The formation energy and minimum optical phonon frequency of crystals of space group P-3m1

For 13 crystals of space group P-3m1 we have calculated the formation energy and minimum optical phonon frequency with PBEsol, using the unnamed plane-wave code, and the results are collected in the following table.

| crystal | formation energy (eV/atom) | min. optical phonon at Γ (cm⁻¹) |
|---|---|---|
| Zr2PC | -1.0215 | 176 |
| TaMo3N4 | -0.7171 | 106 |
| Al4W5 | 0.1622 | -58 |
| Hf2SiN4 | -0.9938 | 107 |
| NiAgSn2 | -0.1594 | 105 |
| HfTa2C3 | -0.8217 | 108 |
| LuScAl2O6 | -3.3145 | 103 |
| HfV2C3 | -0.6113 | 141 |
| Fe2Co3Ge | -0.1352 | 91 |
| HfNb2C3 | -0.7731 | 129 |
| NbRuN2 | -0.1814 | -192 |
| CuAu5Sn6 | -0.1963 | 30 |
| Ti4W5 | 0.0079 | 79 |

Of all the crystals in the table, Zr2PC has the highest minimum optical phonon frequency, 176 cm⁻¹, and NbRuN2 the lowest, -192 cm⁻¹. As a broad tendency, the crystals with the higher minimum optical phonon frequency are those with the lower formation energy, but the tendency admits exceptions.

The tendency does not hold for HfV2C3 and LuScAl2O6. Here the crystal with the higher minimum optical phonon frequency, HfV2C3 (141 cm⁻¹ against 103 cm⁻¹), has the higher formation energy: -0.6113 eV/atom against -3.3145 eV/atom. Consider the series HfV2C3 141 cm⁻¹, HfNb2C3 129 cm⁻¹, HfTa2C3 108 cm⁻¹. One element is replaced by the next one down its group, and each time the minimum optical phonon frequency decreases. For NiAgSn2 the minimum optical phonon frequency is 105 cm⁻¹, for LuScAl2O6 it is 103 cm⁻¹, hardly different. The formation energy of the two, -0.1594 eV/atom and -3.3145 eV/atom, differs clearly. Averaged over the 4 crystals that contain carbon, the minimum optical phonon frequency comes to 138 cm⁻¹, compared with 41 cm⁻¹ for the rest.

Negative values among the phonon frequencies above are the customary way of writing imaginary frequencies. When one appears, we conclude that the structure is not stable in this form.